Log entry: Poisson's ratio and basal-plane lattice thermal conductivity at 300 K of crystals of space group P3m1

This entry collects Poisson's ratio and basal-plane lattice thermal conductivity at 300 K of 8 crystals of space group P3m1. We calculated everything with PET-OMAD-S, using UPET 0.3.1.

```
crystal      Poisson's ratio  basal-plane lattice thermal conductivity at 300 K (W/(m K))
ZnCdO2                 0.394                                                          5.3
MgZnO2                 0.357                                                         41.9
InCuSe2                0.350                                                          4.3
ScAlN2                 0.320                                                         77.0
MgZn2Te3               0.317                                                         10.6
Al2GaP3                0.275                                                         48.1
Al2Ga4As3P3            0.267                                                         33.7
ScAlInN3               0.260                                                          9.5
```

Sorting by basal-plane lattice thermal conductivity at 300 K leaves the Poisson's ratio column without any clear trend. If we group the 4 crystals that contain aluminium on their own, their Poisson's ratio averages 0.281. The others average 0.354.